**Crystals that contain potassium: band gaps**

We calculated the band gaps of 10 crystals that contain potassium with HSE06@PBE, using GPAW, and collected the results in the table below. For the structures, we relied on a prior relaxation with LDA. Unlike the other columns, the mean atomic mass is simply worked out from the formula.

```
crystal	band gap (eV)	mean atomic mass (u)
K4BrCl3 (Pmmm)	6.02	42.83
RbKPb2O3 (R-3m)	2.20	83.85
K2Te (P6_3/mmc)	2.55	68.60
K2SnCl6 (Fm-3m)	3.62	45.51
K5AuBiP (P6_3mc)	1.10	79.05
CsKCl2 (P4/mmm)	6.30	60.73
K2PtSeS (Pmmm)	2.07	76.86
K2S (P6_3/mmc)	3.64	36.75
K2PtSe2 (Immm)	2.00	86.24
K2Se (P6_3/mmc)	2.97	52.39
```

Of all the crystals listed, CsKCl2 has the largest band gap at 6.30 eV, while K5AuBiP has the smallest at 1.10 eV. The mean atomic mass and the band gap mostly move in opposite directions here. A crystal with a higher mean atomic mass usually has a smaller band gap. One exception is CsKCl2 compared with K2SnCl6: CsKCl2 has the higher mean atomic mass of the two (60.73 u against 45.51 u), yet its band gap is larger (6.30 eV against 3.62 eV). We can follow one group of the periodic table in the series K2S 3.64 eV, K2Se 2.97 eV, K2Te 2.55 eV. With each step down, the band gap drops. The mean band gap is 5.31 eV for the group of 3 crystals that contain chlorine, against 2.36 eV outside that group.

Not every crystal here is known to be makeable. Calculations like these cannot show that, and some exist only on paper.